Minimum optical phonon frequency, maximum zone-centre phonon frequency without LO shift and volume per atom in a set of crystals that contain titanium

Here we look at 12 crystals that contain titanium. Their minimum optical phonon frequency, maximum zone-centre phonon frequency without LO shift and volume per atom were calculated with PET-OMat-S, using UPET 0.3.1, and are given in the table.

```
crystal     structure  min. optical phonon at Γ (cm⁻¹)  max. phonon at Γ, no LO shift (cm⁻¹)  volume per atom (Å³)
TiSiO4          I-4m2                           237.97                                 774.0                10.347
Ti2AlMo        P4/mmm                           164.26                                 301.9                16.204
ZrHf2TiN4          Cm                           121.28                                 559.9                11.337
TiNbCu3          I4mm                           120.90                                 243.5                14.226
CaTiMn4Si4       C2/m                           116.86                                 459.5                14.746
SrTiO3            R3m                           103.98                                 543.3                12.361
TiTaAl9Mo        Fmm2                            98.44                                 391.2                15.606
TiTaAl2          Pmmm                            90.81                                 309.8                16.482
TiNiIr2Si4         Pm                            81.29                                 428.9                14.131
TiTa2VSi4        P2/m                           -34.55                                 397.2                16.254
TiVCoSi2        I-4m2                           -80.73                                 571.8                14.126
TiPbSO2        P4/mmm                          -336.34                                 379.6                15.748
```

When we compare the volume per atom with the maximum zone-centre phonon frequency without LO shift, we see that a larger volume per atom usually comes with a lower maximum zone-centre phonon frequency without LO shift. One case that goes against this is TiTa2VSi4 compared with TiNbCu3. With a volume per atom of 16.254 Å³ against 14.226 Å³, TiTa2VSi4 has the larger volume per atom, but its maximum zone-centre phonon frequency without LO shift of 397.2 cm⁻¹ is higher than the 243.5 cm⁻¹ of TiNbCu3. For the 3 crystals in the table that contain tantalum, the mean volume per atom comes to 16.114 Å³. For all the others it is 13.692 Å³. Of all the crystals in the table, TiTaAl2 has the largest volume per atom (16.482 Å³) and TiSiO4 the smallest (10.347 Å³).

A quick word on reading the phonon table: any negative value is really an imaginary frequency, so the structure would not stay stable in this form.